For this exercise we computed the band gaps of 14 crystals that contain lead with LDA, using ABINIT 10.8.3, and collected the results in the following table. The structures entering these calculations come from an earlier relaxation with rev-vdW-DF2. Only the mean atomic mass stands apart here, as it is obtained from the formula and not from the calculations.

```json
[
  {"crystal": "PbSe", "structure": "Cmcm", "mean atomic mass (u)": 143.09, "band gap (eV)": 0.62},
  {"crystal": "SnPbI4", "structure": "R-3m", "mean atomic mass (u)": 138.92, "band gap (eV)": 1.78},
  {"crystal": "PbIBr", "structure": "R3m", "mean atomic mass (u)": 138.00, "band gap (eV)": 2.21},
  {"crystal": "Pb4Se3S", "structure": "Pmm2", "mean atomic mass (u)": 137.22, "band gap (eV)": 0.23},
  {"crystal": "GePb2C", "structure": "P-6m2", "mean atomic mass (u)": 124.76, "band gap (eV)": 0.00},
  {"crystal": "SnPbI2Br2", "structure": "R3m", "mean atomic mass (u)": 123.25, "band gap (eV)": 1.94},
  {"crystal": "PbS", "structure": "P6_3mc", "mean atomic mass (u)": 119.63, "band gap (eV)": 0.17},
  {"crystal": "PbP", "structure": "P-3m1", "mean atomic mass (u)": 119.09, "band gap (eV)": 0.00},
  {"crystal": "PbO", "structure": "Pmn2_1", "mean atomic mass (u)": 111.60, "band gap (eV)": 1.63},
  {"crystal": "PbO", "structure": "Pbcm", "mean atomic mass (u)": 111.60, "band gap (eV)": 1.91},
  {"crystal": "SnPbBr4", "structure": "R-3m", "mean atomic mass (u)": 107.59, "band gap (eV)": 1.98},
  {"crystal": "BePbTeS", "structure": "R3m", "mean atomic mass (u)": 93.97, "band gap (eV)": 0.00},
  {"crystal": "MgPbO2", "structure": "P4mm", "mean atomic mass (u)": 65.88, "band gap (eV)": 1.75},
  {"crystal": "SiPbC2", "structure": "Pmm2", "mean atomic mass (u)": 64.83, "band gap (eV)": 0.00}
]
```

If you compare the mean atomic mass with the band gap, you will not find a consistent pattern in this table. Although the mean atomic mass of SnPbI4 (138.92 u) is close to that of Pb4Se3S (137.22 u), the band gap is 1.78 eV for SnPbI4 and 0.23 eV for Pb4Se3S. If we split the table into the 3 crystals that contain bromine and the remaining ones, the mean band gap is 2.04 eV for the first group and 0.74 eV for the second.